Computed elastic constant C44, maximum atomic spin moment and volume per atom for crystals that contain manganese

The elastic constant C44, maximum atomic spin moment and volume per atom shown here for 9 crystals that contain manganese come from r2SCAN calculations run in VASP 6.6.1.

```
crystal	C44 (GPa)	max. spin moment of an atom (μB)	volume per atom (Å³)
MnGaCo2 (Heusler)	154.69	3.0	11.43
MnNi (CsCl type)	123.43	3.8	12.42
MnRu2Sn (Heusler)	124.73	3.5	14.92
Ba2MnWO6 (Fm-3m)	79.76	4.5	13.85
MnGa2 (P4/mmm)	54.59	2.5	16.30
MnCo2Sb (Heusler)	113.26	3.6	13.32
MnAg3 (Cu3Au type)	54.91	4.3	17.12
KMnF3 (cubic perovskite)	24.99	4.6	14.65
MnS (rock salt)	48.01	4.5	17.80
```

On the whole, a higher elastic constant C44 goes along with a smaller volume per atom in this table. Not every pair fits. The elastic constant C44 of MnAg3 is higher than that of KMnF3 (54.91 GPa against 24.99 GPa), and still the volume per atom of MnAg3 is larger (17.12 Å³ against 14.65 Å³). The elastic constant C44 ranges from 24.99 GPa for KMnF3 up to 154.69 GPa for MnGaCo2.